The table below gives the density of states near the Fermi level and mean nearest-neighbour distance of 11 crystals that contain indium, calculated with SCAN in GPAW.

```
crystal     structure  DOS within 0.2 eV of the Fermi level (states/eV per atom)  mean nearest-neighbour distance (Å)
LiInGe   half-Heusler                                                      0.031                               2.7271
InCu2Au         F-43m                                                      0.256                               2.7110
Li2InRh         F-43m                                                      0.334                               2.7013
Li2InPd         F-43m                                                      0.349                               2.7363
In2Pt    antifluorite                                                      0.355                               2.7447
AlInPd   half-Heusler                                                      0.355                               2.6531
Li3In           Fm-3m                                                      0.380                               2.8662
In4Au            C2/m                                                      0.406                               2.9104
CaIn        CsCl type                                                      0.445                               3.3114
InTe        rock salt                                                      0.448                               3.0938
InPt3      Cu3Au type                                                      0.664                               2.8132
```

In most cases, a crystal whose mean nearest-neighbour distance is larger also has a higher density of states near the Fermi level. For LiInGe and AlInPd, the relation is reversed. The mean nearest-neighbour distance of LiInGe is larger (2.7271 Å against 2.6531 Å), but its density of states near the Fermi level is lower (0.031 states/eV per atom against 0.355 states/eV per atom). Of all entries, AlInPd shows the smallest mean nearest-neighbour distance, 2.6531 Å, while CaIn shows the largest, 3.3114 Å. The mean nearest-neighbour distance of LiInGe, 2.7271 Å, is close to the 2.7363 Å of Li2InPd. Their values of the density of states near the Fermi level are well apart, 0.031 states/eV per atom and 0.349 states/eV per atom.